Mean nearest-neighbour distance, electron affinity, band gap and ionisation energy of films with (010) faces: calculated values

The following table gives calculated values of the mean nearest-neighbour distance, electron affinity, band gap and ionisation energy for 14 films with (010) faces. All calculations were carried out with PBEsol in VASP 6.6.1.

```
crystal           crystal structure                    film  mean nearest-neighbour distance (Å)  electron affinity (eV)  band gap (eV)  ionisation energy (eV)
Si2CSO(010)                      Cc                  12.3 Å                                1.772                    4.11          1.990                     6.1
Li2TaNbO6(010)                 Amm2                   6.6 Å                                1.868                    3.87          3.971                     7.8
MgZn2CdO4(010)                   Cm                   6.6 Å                                1.937                    4.45          1.436                     5.9
ZrHfO4(010)                       –  10 Å, O at the surface                                2.052                    3.68          3.422                     7.1
CuAgS(010)                     Pnma                   4.0 Å                                2.219                    3.02          2.366                     5.4
GaIn2P3(010)                   Imm2                   6.1 Å                                2.442                    4.52          0.518                     5.0
Al2In3As3P2(010)                 Cm                   6.2 Å                                2.442                    4.81          0.470                     5.3
Ga3InSbAs3(010)                  Cm                   4.2 Å                                2.459                    3.72          1.397                     5.1
MnSbS2Br(010)                  C2/m                   7.6 Å                                2.465                    4.47          0.701                     5.2
Al3InBi3As(010)                  Cm                  11.1 Å                                2.625                    4.15          0.334                     4.5
Cd5HgTe3Se3(010)                 Cm                   6.7 Å                                2.647                    4.11          1.212                     5.3
Pb4Te2SeS(010)                 C2/m                   4.4 Å                                2.825                    3.43          1.324                     4.8
CsPbBr3(010)                   Pnma                   4.5 Å                                2.918                    2.55          3.798                     6.3
CsPbI3(010)                    Pnma                   9.5 Å                                3.180                    2.97          2.696                     5.7
```

Among the crystals of the table, Li2TaNbO6(010) had the highest ionisation energy, at 7.8 eV, and Al3InBi3As(010) the lowest, at 4.5 eV. The band gap and the ionisation energy went largely together: a larger band gap usually came with a higher ionisation energy. An exception was found in Pb4Te2SeS(010) and Al2In3As3P2(010). Although the band gap was larger for Pb4Te2SeS(010) (1.324 eV) than for Al2In3As3P2(010) (0.470 eV), the ionisation energy of Pb4Te2SeS(010) was lower: 4.8 eV against 5.3 eV. CuAgS(010) and MgZn2CdO4(010) also ran against the tendency. CuAgS(010) had the larger band gap, 2.366 eV against 1.436 eV, but its ionisation energy was lower, 5.4 eV compared with 5.9 eV.